The table below has 12 films with (010) faces in it. The columns are ionisation energy and minimum direct gap. None of it is measured. It all comes from WC runs in Quantum ESPRESSO. The structures weren't relaxed with the same method. That was done beforehand with PBEsol.

| crystal | crystal structure | film | ionisation energy (eV) | minimum direct gap (eV) |
|---|---|---|---|---|
| Sc2TiSiO7(010) | Cm | 13.0 Å | 6.3 | 3.8 |
| In2IBr(010) | Amm2 | 9.3 Å | 5.0 | 1.4 |
| SiGeN2O(010) | Cm | 8.9 Å | 6.6 | 2.0 |
| PbCO3(010) | – | 8 Å, O at the surface | 6.8 | 3.6 |
| SnSiO4(010) | Cmmm | 12.9 Å | 7.3 | 1.6 |
| Al2B3P5(010) | Cm | 6.8 Å | 5.5 | 0.8 |
| PbTe(010) | – | 8 Å, Te at the surface | 4.7 | 0.5 |
| GaIn3N4(010) | Cm | 8.6 Å | 5.4 | 0.6 |
| Pb3Se2C3O7(010) | – | 8 Å, Se at the surface | 5.1 | 1.8 |
| Pb2TeS(010) | – | 8 Å, S at the surface | 4.8 | 0.6 |
| Pb3C3S2O7(010) | – | 8 Å, S at the surface | 5.6 | 2.2 |
| Pb2TeSe(010) | – | 8 Å, Se at the surface | 4.8 | 0.5 |

The ionisation energy runs from 4.7 eV for PbTe(010) up to 7.3 eV for SnSiO4(010). Put the minimum direct gap next to the ionisation energy. Mostly, when one goes up, so does the other. The trend isn't perfect. Compare Sc2TiSiO7(010) with SnSiO4(010). Minimum direct gap: 3.8 eV and 1.6 eV. Ionisation energy: 6.3 eV and 7.3 eV. So Sc2TiSiO7(010) has the larger minimum direct gap, but its ionisation energy is lower. Another exception is In2IBr(010) and GaIn3N4(010). Of the two, In2IBr(010) has the larger minimum direct gap, 1.4 eV to 0.6 eV. Yet the ionisation energy of In2IBr(010) is lower, 5.0 eV to 5.4 eV. There are 3 crystals here that contain silicon. On average their ionisation energy is 6.7 eV, against 5.3 eV for the remaining ones.